Calculations with PBE in VASP gave the density and formation energy shown here. The table contains 17 crystals of space group P6_3/mcm. The mean atomic mass is not a result of the calculations. It follows from the formula.

```
crystal    mean atomic mass (u)  density (g/cm³)  formation energy (eV/atom)
Li2CS3                    20.35            2.081                      -0.517
Ti5Si3                    40.45            4.341                      -0.771
V5Si3                     42.37            5.307                      -0.536
Mn5Si3                    44.87            6.061                      -0.362
Nb5C6                     48.78            6.742                      -0.158
Nb5N6                     49.87            7.407                      -1.144
Sr6GaN5                   55.46            4.317                      -0.595
Ti3V2Ge3                  57.92            6.307                      -0.611
Nb5Si3                    68.60            6.975                      -0.599
Mo5Si3                    70.50            8.012                      -0.308
Zr3Ta2Si3                 89.98            8.326                      -0.776
Ta5As6                   123.12           10.848                      -0.197
Ta5Si3                   123.63           12.696                      -0.499
Zr5Bi3As                 128.66            9.403                      -0.566
La5Sb3                   132.48            6.663                      -1.013
Zr5Bi3Sb                 133.87            9.403                      -0.429
La5Pb3                   164.52            7.692                      -0.568
```

A higher mean atomic mass tends to go with a higher density. The rule does not hold for every pair. La5Sb3 and Mo5Si3 go against this tendency. La5Sb3 has the higher mean atomic mass of the two (132.48 u against 70.50 u). Yet its density is lower (6.663 g/cm³ against 8.012 g/cm³). The less dense crystal is La5Sb3, although its atoms are heavier than those of Mo5Si3. The reason is the volume per atom. It is 33.0 Å³ for La5Sb3 and 14.6 Å³ for Mo5Si3. The 3 crystals that contain tantalum have a mean density of 10.623 g/cm³. The other crystals have a mean of 6.479 g/cm³.